We calculate band gaps for 7 crystals of space group P-3m1 that contain oxygen with LDA, running GPAW, and list the results below. We take structures that were relaxed beforehand with r2SCAN, not with the method of these calculations. Mean atomic mass needs no calculation. The formula fixes it.

\begin{tabular}{lrr}
\hline
crystal & mean atomic mass (u) & band gap (eV) \\
\hline
Hf2N2O & 80 & 1.7 \\
BaHfAs2O8 & 49 & 3.8 \\
LaYAu2O4 & 86 & 2.7 \\
BaHfN2O8 & 39 & 3.1 \\
K3NaSe2O8 & 30 & 3.8 \\
InAu2BiO4 & 98 & 0.2 \\
Sr2CaO3 & 44 & 3.2 \\
\hline
\end{tabular}

We see a general tendency for a larger band gap to go with a lower mean atomic mass. BaHfAs2O8 and BaHfN2O8 do not fit the tendency. With the larger band gap (3.8 eV against 3.1 eV), BaHfAs2O8 still has the higher mean atomic mass (49 u against 39 u).